Table of formation energy, volume per atom and net spin moment per atom for crystals of space group R-3m

For 7 crystals of space group R-3m I have put together the formation energy, volume per atom and net spin moment per atom below. None of these numbers are measured. They come from PBE calculations run in VASP.

\begin{tabular}{lrrr}
\hline
crystal & formation energy (eV/atom) & volume per atom (Å³) & net moment per atom (μB) \\
\hline
MgV3Sn & 0.142 & 17.62 & 0.00 \\
Co2NiRh & 0.073 & 11.97 & 1.21 \\
Ti3Cr2Fe2B3 & 0.116 & 12.20 & 0.00 \\
HfV2Ni9 & -0.289 & 11.76 & 0.07 \\
Sc2Co17B3 & -0.064 & 11.48 & 0.96 \\
CrCo3 & 0.112 & 10.92 & 0.93 \\
Ni3PdSi6 & -0.409 & 13.68 & 0.00 \\
\hline
\end{tabular}

Of the crystals in the table, MgV3Sn has the largest volume per atom (17.62 Å³) and CrCo3 the smallest volume per atom (10.92 Å³). The volume per atom and the net spin moment per atom mostly move in opposite directions here, with a larger volume per atom usually meaning a smaller net spin moment per atom.

The tendency does not hold for Co2NiRh and CrCo3. Although Co2NiRh has a larger volume per atom (11.97 Å³ against 10.92 Å³), its net spin moment per atom (1.21 μB) is larger than that of CrCo3 (0.93 μB). The 3 crystals that contain cobalt have a mean volume per atom of 11.46 Å³, the others one of 13.81 Å³. The volume per atom is almost identical for Co2NiRh and HfV2Ni9, at 11.97 Å³ and 11.76 Å³. Their net spin moment per atom is not: 1.21 μB for Co2NiRh and 0.07 μB for HfV2Ni9.